Calculations with PBEsol+D3, run in SIESTA 5.4.2, supply the band gap and lattice parameter a of the 6 crystals of space group P4/nmm in the table.

| crystal | band gap (eV) | a (Å) |
|---|---|---|
| LaClO | 3.876 | 4.05 |
| BaClF | 5.668 | 4.32 |
| BaSnF4 | 3.331 | 4.37 |
| BaBrF | 5.042 | 4.43 |
| LaTeCl | 0.447 | 4.47 |
| BaIF | 4.011 | 4.57 |

The band gap and the lattice parameter a show no clear relation in this table. Of the crystals in the table, 3 contain chlorine. Their mean lattice parameter a is 4.28 Å, against 4.46 Å for the remainder. LaClO has the smallest lattice parameter a of the set and BaIF the largest, with 4.05 Å and 4.57 Å.

As a rule, PBEsol+D3 underestimates band gaps compared with measurement.